Computed change in volume per atom and substitution energy in point defects in crystals that contain copper

For 8 point defects in crystals that contain copper, we collect here the change in volume per atom and substitution energy as obtained from PET-OMAD-S calculations carried out in UPET 0.3.1.

| crystal | crystal structure | defect | change in volume (%) | substitution energy (eV) |
|---|---|---|---|---|
| Ga4CuRu | Pmmm | Mo-doped, cell of 24 atoms | 1.49 | 1.3 |
| GaInCuAgSe4 | I-4 | Hg-doped, cell of 32 atoms | −0.28 | 0.9 |
| MgCu4Sn | F-43m | Pb-doped, cell of 24 atoms | 1.00 | 0.8 |
| ZnCu2SiTe4 | I-42m | Ag-doped, cell of 32 atoms | 0.48 | 0.7 |
| Cu2GeSe2S | Cmc2_1 | P-doped, cell of 36 atoms | −0.23 | 0.3 |
| Cu3AsS4 | Pmn2_1 | Br-doped, cell of 32 atoms | 2.03 | 0.1 |
| Cu3Sn | P6_3/mmc | Zn-doped, cell of 24 atoms | −2.60 | −0.1 |
| LuCu5 | F-43m | Zn-doped, cell of 24 atoms | 0.60 | −0.3 |

Among these crystals, Mo-doped Ga4CuRu has the highest substitution energy, at 1.3 eV, while Zn-doped LuCu5 has the lowest, at −0.3 eV. For these crystals, the change in volume per atom and the substitution energy appear to vary independently of one another.

Throughout, the defects are neutral, and the energies assume that atoms are exchanged with the pure elements.